### Mean nearest-neighbour distance and density, calculated for crystals of two elements

This table holds calculated mean nearest-neighbour distance and density for 15 crystals of two elements. The method was PBEsol, and the program was VASP. Mean atomic mass needs no calculation and is derived from the formula.

| crystal | mean nearest-neighbour distance (Å) | density (g/cm³) | mean atomic mass (u) |
|---|---|---|---|
| InAu (Imma) | 2.89 | 12.721 | 156 |
| HgPb (WC type) | 3.29 | 12.635 | 204 |
| Fe5Co3 (C2/m) | 2.41 | 8.642 | 57 |
| AgSe (rock salt) | 2.70 | 7.882 | 93 |
| AgSe (C2/c) | 2.53 | 7.283 | 93 |
| In4C3 (R-3m) | 2.22 | 7.025 | 71 |
| YZn2 (cubic Laves) | 2.84 | 6.640 | 73 |
| TeSe3 (Im-3m) | 2.88 | 6.318 | 91 |
| V2N (R-3m) | 1.98 | 6.203 | 39 |
| FeS2 (Pa-3) | 2.19 | 5.268 | 40 |
| Y2C3 (I-43d) | 1.80 | 5.254 | 43 |
| MgTe2 (P6_3/mmc) | 2.84 | 4.785 | 93 |
| SiSn (Pmm2) | 2.55 | 4.544 | 73 |
| MgZn (CsCl type) | 2.82 | 4.309 | 45 |
| SiS2 (I4/mcm) | 2.31 | 3.005 | 31 |

HgPb has the largest mean nearest-neighbour distance in the table, 3.29 Å. The smallest belongs to Y2C3, with 1.80 Å. Where the mean nearest-neighbour distance is larger, the mean atomic mass is mostly higher too.

The tendency fails for YZn2 and AgSe (C2/c): mean nearest-neighbour distance 2.84 Å against 2.53 Å, mean atomic mass 73 u against 93 u. The crystal with the larger mean nearest-neighbour distance, YZn2, has the lower mean atomic mass. InAu and YZn2 have nearly the same mean nearest-neighbour distance, 2.89 Å and 2.84 Å, but clearly different mean atomic masses, 156 u and 73 u.